Calculated lattice parameter a, density and band gap for crystals of space group P2_13 that contain sulfur

For 8 crystals of space group P2_13 that contain sulfur I computed the lattice parameter a, density and band gap with PBEsol in GPAW, and the results are collected in the table below. Unlike the other columns, the mean atomic mass is simply worked out from the formula.

\begin{tabular}{lrrrr}
\hline
crystal & a (Å) & density (g/cm³) & band gap (eV) & mean atomic mass (u) \\
\hline
IrSbS & 6.02 & 10.55 & 1.28 & 115 \\
RhSbS & 6.02 & 7.83 & 0.90 & 86 \\
CoSbS & 5.76 & 7.41 & 0.55 & 71 \\
PdSbS & 6.17 & 7.38 & 0.00 & 87 \\
NiSbS & 5.86 & 7.03 & 0.00 & 71 \\
PdAsS & 5.93 & 6.79 & 0.00 & 71 \\
CoAsS & 5.51 & 6.60 & 0.88 & 55 \\
NiAsS & 5.61 & 6.22 & 0.00 & 55 \\
\hline
\end{tabular}

Crystals with a higher mean atomic mass tend to have a larger lattice parameter a as well, though the trend is not strict. This does not hold for IrSbS and PdSbS: the mean atomic mass of IrSbS is higher (115 u compared with 87 u), but its lattice parameter a is smaller, 6.02 Å against 6.17 Å. The lattice parameter a is largest for PdSbS, at 6.17 Å, and smallest for CoAsS, at 5.51 Å.